**Transverse speed of sound, shear modulus and bulk modulus computed for a set of crystals of space group P4/mmm**

Calculations with SevenNet-l3i5 in SevenNet gave the transverse speed of sound, shear modulus and bulk modulus of the 8 crystals of space group P4/mmm listed here. The mean atomic mass required no calculation. It was determined from the formula of each crystal.

| crystal | transverse speed of sound (km/s) | mean atomic mass (u) | shear modulus (GPa) | bulk modulus (GPa) |
|---|---|---|---|---|
| Sr2LiAuO4 | 2.617 | 55 | 43.6 | 78 |
| BaSrTi2S6 | 2.887 | 51 | 31.8 | 82 |
| Ba3Zr2HfO9 | 3.705 | 61 | 91.5 | 152 |
| KLaNb2O6 | 3.442 | 46 | 66.4 | 167 |
| NaEuZn2 | 1.426 | 76 | 10.2 | 20 |
| TaCuIr2 | 2.092 | 157 | 77.4 | 279 |
| LaScAl2O6 | 4.160 | 33 | 92.5 | 199 |
| MgCdO2 | 3.219 | 42 | 60.4 | 139 |

TaCuIr2 had the highest bulk modulus in the table (279 GPa), and NaEuZn2 had the lowest bulk modulus (20 GPa). A higher bulk modulus generally went together with a higher shear modulus. BaSrTi2S6 was an exception when compared with Sr2LiAuO4. Its bulk modulus was higher, 82 GPa against 78 GPa, and yet its shear modulus was lower, 31.8 GPa against 43.6 GPa.